## Computed change in volume per atom and distance to the site's neighbours for germanium-doped crystals

The table below lists the change in volume per atom and distance to the site's neighbours of 16 germanium-doped crystals, calculated with PET-MAD-S 1.6 in UPET 0.3.1.

| crystal | crystal structure | defect | change in volume (%) | mean distance to neighbours (Å) |
|---|---|---|---|---|
| ScGaIn4N6 | P3m1 | Ge-doped, cell of 36 atoms | -2.2 | 1.90 |
| ScAlIn2O6 | R3 | Ge-doped, cell of 40 atoms | 0.5 | 1.93 |
| Ag3AsS4 | P-43m | Ge-doped, cell of 32 atoms | -0.4 | 2.23 |
| Ti8C5 | R-3m | Ge-doped, cell of 26 atoms | 4.2 | 2.35 |
| NiSi2 | fluorite | Ge-doped, cell of 24 atoms | 1.0 | 2.37 |
| GaIn2P3 | P3m1 | Ge-doped, cell of 24 atoms | -2.0 | 2.37 |
| AlAs | wurtzite | Ge-doped, cell of 48 atoms | 0.3 | 2.41 |
| Ga3AlAs4 | Pmm2 | Ge-doped, cell of 32 atoms | 0.4 | 2.46 |
| ZrHfCN | R3m | Ge-doped, cell of 28 atoms | 3.9 | 2.50 |
| AlInSbP | R3m | Ge-doped, cell of 28 atoms | 1.0 | 2.55 |
| NbReSi | P-62m | Ge-doped, cell of 27 atoms | 1.0 | 2.56 |
| Ga3BiAs2 | Cm | Ge-doped, cell of 24 atoms | 0.8 | 2.63 |
| WSi2 | P6_222 | Ge-doped, cell of 27 atoms | 0.6 | 2.63 |
| Mg3Sb2 | P-3m1 | Ge-doped, cell of 30 atoms | -1.1 | 2.75 |
| Al4Cu | I4/mmm | Ge-doped, cell of 25 atoms | 0.4 | 2.85 |
| ZrAl3 | I4/mmm | Ge-doped, cell of 32 atoms | -0.1 | 2.94 |

Among these crystals, Ge-doped Ti8C5 has the largest change in volume per atom, at 4.2 %, and Ge-doped ScGaIn4N6 the smallest, at -2.2 %. The values in the table reveal no clear connection between change in volume per atom and distance to the site's neighbours. A mean change in volume per atom of -0.8 % is found for the 4 crystals that contain gallium, compared with 0.9 % for the rest.